### Log entry: formation energy and maximum atomic spin moment of crystals that contain iron

This entry collects formation energy and maximum atomic spin moment of 11 crystals that contain iron. We calculated everything with PBE, using Quantum ESPRESSO 7.5. The column for mean atomic mass is just taken from the formula, no calculation involved.

| crystal | structure | formation energy (eV/atom) | max. spin moment of an atom (μB) | mean atomic mass (u) |
|---|---|---|---|---|
| Fe2CoAu | Pmmm | 0.085 | 2.716 | 92 |
| Fe2Ni4CuPt | P2/m | -0.023 | 2.865 | 76 |
| FeCoNi8PdPt | Pm | -0.030 | 2.957 | 74 |
| MnFe4Pd11 | Cm | -0.120 | 3.785 | 91 |
| FeI3O9 | P6_3 | -0.491 | 3.797 | 45 |
| FeNiO2 | C2/m | -0.719 | 3.255 | 37 |
| MnFeSO | Cm | -0.780 | 3.675 | 40 |
| Fe2CoO4 | F-43m | -1.077 | 3.471 | 34 |
| Li2MnFeAs2O8 | Pmc2_1 | -1.436 | 4.124 | 29 |
| CrFeO3 | R3c | -1.634 | 3.443 | 31 |
| AlGaFeF9 | P3m1 | -2.820 | 3.968 | 27 |

Li2MnFeAs2O8 comes out with the largest maximum atomic spin moment, 4.124 μB. The smallest maximum atomic spin moment belongs to Fe2CoAu, at 2.716 μB. Roughly speaking, maximum atomic spin moment runs against formation energy: a higher formation energy mostly goes with a smaller maximum atomic spin moment. Compare FeI3O9 with CrFeO3: formation energy is -0.491 eV/atom and -1.634 eV/atom, maximum atomic spin moment is 3.797 μB and 3.443 μB. So FeI3O9 has the higher formation energy but the larger maximum atomic spin moment. If we group the 3 crystals that contain nickel on their own, their maximum atomic spin moment averages 3.026 μB. The others average 3.622 μB.